This table collects our PBEsol results for the density and maximum atomic spin moment of 11 crystals of space group C2/m. We run all calculations in the unnamed plane-wave code.

| crystal | density (g/cm³) | max. spin moment of an atom (μB) |
|---|---|---|
| Mg2CuHg3O6 | 8.56 | 0.61 |
| BaMoP2O8 | 4.13 | 1.03 |
| Ba2MoSnP4O16 | 4.27 | 1.03 |
| CoRu5Sn6 | 9.34 | 1.14 |
| Co3Ni3Pt2 | 13.08 | 1.73 |
| Co4Pd | 9.99 | 1.76 |
| VAu4 | 17.02 | 2.02 |
| Mn2Fe2Co | 8.69 | 2.19 |
| VAg4 | 9.84 | 2.41 |
| Mn2ZnS3 | 4.79 | 3.90 |
| Eu3Zn6As4P2 | 6.66 | 6.71 |

The density is highest for VAu4, at 17.02 g/cm³, and lowest for BaMoP2O8, at 4.13 g/cm³. The maximum atomic spin moment does not follow the density in any clear way in this set. The 3 crystals that contain phosphorus have a mean density of 5.02 g/cm³, the others one of 10.16 g/cm³.